Listed below are 12 crystals that contain gallium with their density, volume per atom and formation energy, calculated in VASP at the PBEsol level.

| crystal | structure | density (g/cm³) | volume per atom (Å³) | formation energy (eV/atom) |
|---|---|---|---|---|
| Ga3InO6 | R32 | 6.6 | 10.50 | -1.84 |
| GaSbO4 | C2/m | 5.6 | 12.56 | -1.60 |
| ZrTa2Ga9 | C2/m | 9.5 | 15.82 | -0.34 |
| GaInS2 | P4/mmm | 5.2 | 19.74 | -0.43 |
| AlGa5P6 | R3 | 3.9 | 20.16 | -0.42 |
| AlGa2BAs4 | Cm | 4.9 | 20.26 | -0.16 |
| Ga3AlAs4 | Amm2 | 4.9 | 22.74 | -0.34 |
| Y2AlGaP4 | Cm | 3.3 | 25.15 | -0.61 |
| Al5GaSb6 | Pm | 4.4 | 29.22 | -0.11 |
| Al2Ga2Bi3As | Fmm2 | 6.3 | 29.32 | -0.01 |
| Ga2In3Sb3As2 | Cm | 5.6 | 29.43 | -0.11 |
| Ga2CdSnSb4 | Cm | 5.7 | 31.40 | -0.03 |

Ordering the crystals by volume per atom shows that the formation energy is generally higher where the volume per atom is larger. Y2AlGaP4 and ZrTa2Ga9 depart from this tendency. The volume per atom of Y2AlGaP4 is larger (25.15 Å³ against 15.82 Å³), but its formation energy is lower (-0.61 eV/atom against -0.34 eV/atom). Ga2CdSnSb4 shows the largest volume per atom in the table, 31.40 Å³. The smallest volume per atom, 10.50 Å³, belongs to Ga3InO6.

Some of these crystals exist only on paper. Calculations like these do not show which of them can be made.